## Calculated minimum direct gaps of crystals that contain copper

For 14 crystals that contain copper we have calculated the minimum direct gaps with WC, using FLEUR, and the results are collected in the following table. All crystal structures were first relaxed with a different method, namely r2SCAN, and then used in these calculations. The mean atomic mass needs no calculation of this kind, since the formula determines it.

```
crystal	structure	minimum direct gap (eV)	mean atomic mass (u)
Na2Cu2TeSe	P4mm	0.2	63
CuAgS	Cmcm	0.3	68
Rb2Cu2TeSe	P4mm	0.3	84
K2Cu2TeSe	P4mm	0.4	69
Cu4ICl3	P-43m	0.5	61
NaCuO2	Cmcm	0.8	30
TaCuN2	R-3m	0.8	68
Cu2O	Cmcm	1.0	48
Hf2InCuO6	R3	1.2	63
AlCuNF	P3m1	1.2	31
ScCuNF	P3m1	1.3	35
LiTaCu2Te4	P-42m	1.4	103
Rb2CuSbCl6	Fm-3m	1.7	57
LiTaCu2Se4	P-42m	1.9	79
```

The largest minimum direct gap in the table belongs to LiTaCu2Se4 (1.9 eV), the smallest to Na2Cu2TeSe (0.2 eV). Between the mean atomic mass and the minimum direct gap no clear relation can be seen in this table. If we separate the 3 crystals that contain tantalum from the rest, the mean minimum direct gap is 1.4 eV in the first group and 0.8 eV in the second. Along the series Na2Cu2TeSe 0.2 eV, K2Cu2TeSe 0.4 eV, Rb2Cu2TeSe 0.3 eV, in which a single element moves down its group, the minimum direct gap does not change monotonically.